### The elastic constant C12, band gap, elastic constant C13 and Poisson's ratio of crystals of space group I-4m2 as calculated

For 8 crystals of space group I-4m2, the following table gives the elastic constant C12, band gap, elastic constant C13 and Poisson's ratio. These values come from calculations with PBEsol, carried out in VASP.

```
crystal     C12 (GPa)  band gap (eV)  C13 (GPa)  Poisson's ratio
AlGa2Sb2P          23           0.43      43.97            0.261
Ga2InAs3           26           0.00      47.02            0.265
Si4SnC5            29           1.02     129.87            0.194
AlGa2AsP2          30           1.34      58.30            0.254
GaB2PN2            38           0.77     135.59            0.194
Al3P2N             58           0.80      85.77            0.287
YTaSiGeO8          64           3.47     129.73            0.313
ScNbSiGeO8         88           3.13     148.13            0.309
```

- The table suggests that the elastic constant C12 follows the band gap in the same direction, so that a larger band gap generally goes along with a higher elastic constant C12.
- Compare Si4SnC5 with GaB2PN2: Si4SnC5 has the larger band gap, 1.02 eV against 0.77 eV, while its elastic constant C12 of 29 GPa is lower than the 38 GPa of GaB2PN2.
- The same reversal appears when AlGa2AsP2 is compared with Al3P2N. The band gap of AlGa2AsP2, 1.34 eV, is larger than that of Al3P2N, 0.80 eV, whereas the elastic constant C12 of AlGa2AsP2 is lower, at 30 GPa against 58 GPa.